### Calculated values of density and volume per atom across crystals that contain antimony

For 11 crystals that contain antimony, we report the density and volume per atom as obtained from calculations with PBEsol, run in the unnamed plane-wave code. The mean atomic mass in the table is not a result of the calculations but follows directly from the chemical formula.

| crystal | structure | mean atomic mass (u) | density (g/cm³) | volume per atom (Å³) |
|---|---|---|---|---|
| HgSb | Imm2 | 161 | 8.2 | 32.81 |
| HgSb | zinc blende | 161 | 8.2 | 32.81 |
| LaSbTe | P4/nmm | 129 | 7.2 | 30.00 |
| InSb | I4/mmm | 118 | 7.0 | 28.24 |
| RhSb3 | Im-3 | 117 | 7.9 | 24.71 |
| MnSb | zinc blende | 88 | 5.2 | 27.98 |
| Al3Ga5Sb8 | R3m | 88 | 5.1 | 28.79 |
| BaZnSbF | P4/nmm | 86 | 6.1 | 23.25 |
| MgSb | rock salt | 73 | 4.8 | 25.33 |
| Mg9BiSb5 | P31m | 69 | 4.4 | 26.06 |
| Mg3Sb2 | P-3m1 | 63 | 4.1 | 25.75 |

For the 3 crystals that contain magnesium, the mean density comes to 4.4 g/cm³, against 6.9 g/cm³ for the other entries. The mean atomic masses and densities in the table broadly rise together, so that a crystal with a higher mean atomic mass usually also has a higher density. An example that runs the other way is Al3Ga5Sb8, whose mean atomic mass of 88 u is higher than the 86 u of BaZnSbF, while its density, 5.1 g/cm³, is lower than the 6.1 g/cm³ found for BaZnSbF. The lower density of Al3Ga5Sb8 despite its heavier atoms comes down to the space they occupy. Each atom of Al3Ga5Sb8 has 28.79 Å³ of volume, compared with 23.25 Å³ for BaZnSbF, and because density is mean atomic mass over volume per atom, the extra room outweighs the extra mass.